This table holds calculated values of the change in volume per atom, density of states near the Fermi level and substitution energy for 12 point defects in crystals that contain gold. The calculations were done in VASP at the PBEsol level.

| crystal | crystal structure | defect | change in volume (%) | DOS within 0.4 eV of the Fermi level (states/eV per atom) | substitution energy (eV) |
|---|---|---|---|---|---|
| ZrAu2 | I4/mmm | Cd-doped, cell of 27 atoms | 0.642 | 0.55 | 1.3 |
| Nb3Au | Pm-3n | Ni-doped, cell of 32 atoms | −0.938 | 1.15 | 0.3 |
| ZnAu2SnTe4 | I-42m | Bi-doped, cell of 32 atoms | 0.878 | 0.29 | 0.6 |
| AlNi2AuSb2 | R3m | Pb-doped, cell of 24 atoms | 0.833 | 0.42 | 0.8 |
| Cs4Au7Sn2 | R-3m | Li-doped, cell of 26 atoms | 0.466 | 0.26 | 0.0 |
| CaCdAu2 | Heusler | Li-doped, cell of 32 atoms | 0.293 | 0.38 | 0.3 |
| In2Au | antifluorite | Si-doped, cell of 24 atoms | −1.364 | 0.32 | 0.8 |
| Au2PbP2 | Cmcm | Bi-doped, cell of 30 atoms | 0.130 | 0.30 | 0.0 |
| Li2CdAu | Heusler | Ag-doped, cell of 32 atoms | −0.808 | 0.29 | 0.2 |
| CdAuSn2 | P-3m1 | Pb-doped, cell of 36 atoms | 1.587 | 0.36 | 0.3 |
| BeAuSb | P6_3mc | Hg-doped, cell of 24 atoms | 1.087 | 0.22 | 1.0 |
| CuAuSn2 | R3 | Zn-doped, cell of 24 atoms | −0.575 | 0.35 | 0.4 |

Among these crystals, Ni-doped Nb3Au has the highest density of states near the Fermi level, at 1.15 states/eV per atom, and Hg-doped BeAuSb the lowest density of states near the Fermi level, at 0.22 states/eV per atom. Knowing the substitution energy of a crystal here tells us little about its density of states near the Fermi level.